**Density, Grüneisen parameter and entropy at 298 K of crystals of three elements**

The table below lists the density, Grüneisen parameter and entropy at 298 K of 9 crystals of three elements, calculated with PET-OMAD-S in UPET.

\begin{tabular}{lrrrr}
\hline
crystal & structure & density (g/cm³) & Grüneisen parameter at 300 K & entropy at 298 K (J/(K·mol of atoms)) \\
\hline
MgHgS2 & P-4m2 & 5.0 & 0.3 & 35.19 \\
ZrSiO & P4/nmm & 5.8 & 2.2 & 21.01 \\
ZnSiO3 & R-3 & 5.2 & 1.5 & 14.49 \\
Mg8Ge3Sn & Pm-3m & 3.3 & 1.5 & 32.00 \\
Ga3AsN2 & I-4m2 & 5.9 & 0.9 & 23.39 \\
YInPd2 & Heusler & 9.2 & 2.5 & 43.57 \\
AlGaAu & half-Heusler & 8.9 & 1.8 & 36.25 \\
TiNbRu2 & Heusler & 9.6 & 1.9 & 31.14 \\
AlIn3P4 & P-4m2 & 4.3 & 0.6 & 29.62 \\
\hline
\end{tabular}

Reading down the density column, the highest value is that of TiNbRu2, 9.6 g/cm³, and the lowest value is that of Mg8Ge3Sn, 3.3 g/cm³. Crystals with a larger Grüneisen parameter tend to have a higher density as well. The trend does not hold for every pair. ZrSiO has the larger Grüneisen parameter (2.2 against 1.8), yet its density is lower than that of AlGaAu (5.8 g/cm³ against 8.9 g/cm³). Another counterexample follows from the values for Mg8Ge3Sn and MgHgS2. The Grüneisen parameter is 1.5 for Mg8Ge3Sn and 0.3 for MgHgS2, and the density is 3.3 g/cm³ for Mg8Ge3Sn and 5.0 g/cm³ for MgHgS2, so Mg8Ge3Sn has the larger Grüneisen parameter but its density is lower.